Each row of the table is one of 16 point defects in crystals that contain cobalt, and the columns give the maximum shift of a host atom, outward shift of the neighbours and defect formation energy. These values were obtained by calculation with PET-MAD-S 1.6 in UPET.

| crystal | crystal structure | defect | max. shift of a host atom (Å) | mean outward shift of neighbours (Å) | defect formation energy (eV) |
|---|---|---|---|---|---|
| AlCo | CsCl type | Co vacancy, cell of 31 atoms | 0.06 | −0.06 | 0.099 |
| CoSi | P2_13 | Co vacancy, cell of 31 atoms | 0.10 | −0.03 | 0.283 |
| Al12CoRu | Amm2 | Al vacancy (next to 10 Al and 1 Ru), cell of 27 atoms | 0.28 | −0.10 | 0.359 |
| CoNiSi2As2 | R3m | As vacancy (next to 3 Co, 1 Ni and 6 Si), cell of 23 atoms | 0.20 | −0.08 | 0.408 |
| Ti3Co3Si2Ge | P-62m | Ge-on-Si antisite, cell of 27 atoms | 0.07 | 0.04 | 0.504 |
| TaCoSb | half-Heusler | Sb vacancy, cell of 23 atoms | 0.28 | 0.03 | 0.718 |
| Co3Ni2Si10 | R-3m | Si vacancy (site 2 of 5), cell of 44 atoms | 0.07 | −0.01 | 2.042 |
| Al5Co2 | P6_3/mmc | Al vacancy (next to 6 Al and 6 Co), cell of 27 atoms | 0.16 | −0.05 | 2.091 |
| Al3CoAu | P3m1 | Al vacancy (11-fold site), cell of 29 atoms | 0.33 | −0.08 | 2.159 |
| Al6CoNiCu2 | P3m1 | Al vacancy (next to 6 Al, 4 Cu and 1 Ni), cell of 29 atoms | 0.09 | −0.02 | 2.226 |
| Ti3Co3SiGe2 | P-6 | Ge vacancy (next to 6 Co and 3 Ti), cell of 26 atoms | 0.60 | −0.24 | 2.469 |
| CoSi2 | fluorite | Si vacancy, cell of 23 atoms | 0.02 | −0.01 | 2.476 |
| Al4CoIr | P4/mmm | Ir vacancy, cell of 23 atoms | 0.09 | −0.03 | 3.210 |
| Co3IrSi3Ge | R3 | Si-on-Ir antisite, cell of 32 atoms | 0.29 | −0.05 | 3.441 |
| Ti2CoNiSi8 | Cmmm | Si-on-Ti antisite, cell of 24 atoms | 0.03 | 0.00 | 3.579 |
| Al3CoRhRu | Amm2 | Al vacancy (next to 6 Al, 2 Co, 2 Rh and 4 Ru), cell of 23 atoms | 0.04 | −0.01 | 4.227 |

It is worth checking whether defect formation energy and outward shift of the neighbours are related. In this table they show no clear connection. Compare the Ge vacancy in Ti3Co3SiGe2 and the Si vacancy in CoSi2. Their defect formation energy is almost identical (2.469 eV and 2.476 eV), while their outward shift of the neighbours differs clearly (−0.24 Å and −0.01 Å). These are neutral defects. Their energies are for exchanging atoms with the pure elements.